### Films with (100) faces: ionisation energy and minimum direct gap

This table covers 8 films with (100) faces. It shows the ionisation energy and minimum direct gap of each. The values were computed with PBEsol, using SIESTA. The geometry of each crystal was first relaxed with HSE06.

| crystal | crystal structure | film | ionisation energy (eV) | minimum direct gap (eV) |
|---|---|---|---|---|
| Sr2MgSb2(100) | Cmc2_1 | 7.1 Å | 3.4 | 0.303 |
| CdAg2SiTe4(100) | I-42m | 12.5 Å | 5.3 | 1.035 |
| MgSn2Pb2Se5(100) | Imm2 | 8.3 Å | 4.4 | 1.126 |
| LaZnPO(100) | P4/nmm | 10.0 Å | 3.8 | 1.188 |
| InAg2BS4(100) | I-4 | 5.5 Å | 5.3 | 1.254 |
| GaAg2BS4(100) | I-4 | 11.0 Å | 5.5 | 1.270 |
| Ag2SiSe3(100) | Cmc2_1 | 12.0 Å | 5.3 | 1.307 |
| Zn3Hg2Se5(100) | Imm2 | 4.1 Å | 5.8 | 2.143 |

Of all crystals here, Zn3Hg2Se5(100) has the largest minimum direct gap. Its value is 2.143 eV. The smallest minimum direct gap is that of Sr2MgSb2(100), at 0.303 eV. The ionisation energy mostly grows with the minimum direct gap. A few crystals may break this pattern. LaZnPO(100) and CdAg2SiTe4(100) go against this tendency. LaZnPO(100) has the larger minimum direct gap, 1.188 eV against 1.035 eV. Yet its ionisation energy is lower, 3.8 eV against 5.3 eV.